## Mean nearest-neighbour distances in a set of crystals that contain platinum

Below you'll find mean nearest-neighbour distances of 8 crystals that contain platinum, as calculated with PBEsol in VASP 6.6.1. Unlike the other columns, the mean atomic mass follows from the formula alone.

| crystal | structure | mean atomic mass (u) | mean nearest-neighbour distance (Å) |
|---|---|---|---|
| PdPtS4 | Pca2_1 | 71.6 | 2.28 |
| NiPtS2 | P-3m1 | 79.5 | 2.42 |
| PtGe2 | Pnnm | 113.4 | 2.50 |
| Hf5Pt3Si8 | Pm | 106.4 | 2.52 |
| CoCu9Pt2 | P4/mmm | 85.1 | 2.54 |
| MnCoNiPt | Pmmm | 91.9 | 2.54 |
| LiPdPt3 | P2_1/m | 139.7 | 2.68 |
| PtPb2 | P31m | 203.2 | 2.83 |

Of all entries, PtPb2 shows the largest mean nearest-neighbour distance, 2.83 Å, and PdPtS4 the smallest, 2.28 Å. By and large, the mean atomic mass is higher for crystals whose mean nearest-neighbour distance is larger. Not every crystal follows the trend. For CoCu9Pt2 the mean nearest-neighbour distance is 2.54 Å, larger than the 2.50 Å of PtGe2, and still its mean atomic mass (85.1 u) is lower than that of PtGe2 (113.4 u).